Density and Poisson's ratio in crystals of space group Pm-3m

The table lists the density and Poisson's ratio of 11 crystals of space group Pm-3m. All values were calculated with WC in SIESTA 5.4.2.

| crystal | density (g/cm³) | Poisson's ratio |
|---|---|---|
| SrPb3O4 | 9.2 | 0.294 |
| MgSn3Se4 | 5.6 | 0.275 |
| Pb4Se3S | 8.0 | 0.269 |
| Pb4SeS3 | 7.7 | 0.268 |
| Sr3PbO4 | 6.5 | 0.252 |
| SnPb3Te4 | 7.8 | 0.249 |
| Mg3SnSe4 | 4.6 | 0.249 |
| Ti3NbN4 | 6.2 | 0.227 |
| Li8Se3S | 2.6 | 0.200 |
| Li8SeS3 | 2.0 | 0.185 |
| Mg8Si3Ge | 2.3 | 0.178 |

As a rule, the Poisson's ratio is higher where the density is higher. The rule is not strict. Not every pair fits. For SnPb3Te4 the density is 7.8 g/cm³ and the Poisson's ratio is 0.249. For MgSn3Se4 they are 5.6 g/cm³ and 0.275. The Poisson's ratio of SnPb3Te4 is lower, although its density is higher. The density ranges from 2.0 g/cm³ for Li8SeS3 to 9.2 g/cm³ for SrPb3O4.